# Calculated electron affinity and minimum direct gap for single layers that contain chlorine

GPAW was used to calculate the electron affinity and minimum direct gap of 12 single layers that contain chlorine with PBE, and the results were entered in the table. The geometries used here came from an earlier relaxation with PBEsol.

| crystal | electron affinity (eV) | minimum direct gap (eV) |
|---|---|---|
| CaMgCl4 | 2.58 | 5.60 |
| MgZnCl4 | 2.89 | 4.96 |
| MgCdCl4 | 3.51 | 4.42 |
| CdBiClO2 | 3.61 | 3.27 |
| NaBiCl4 | 4.67 | 3.05 |
| InClO | 4.85 | 3.04 |
| MgHgCl4 | 4.57 | 2.99 |
| KBiCl4 | 4.67 | 2.87 |
| NaNbCl6 | 5.32 | 2.36 |
| AgBiCl4 | 4.45 | 1.52 |
| CdBiS2Cl | 4.59 | 1.32 |
| CdBiSe2Cl | 4.86 | 0.81 |

The crystals with the larger electron affinity generally had the smaller minimum direct gap. Compared with AgBiCl4, InClO had a larger electron affinity, 4.85 eV against 4.45 eV, but a larger minimum direct gap, 3.04 eV against 1.52 eV, contrary to the tendency. Averaged over the 4 crystals that contain magnesium, the electron affinity was 3.39 eV, and over the rest 4.63 eV.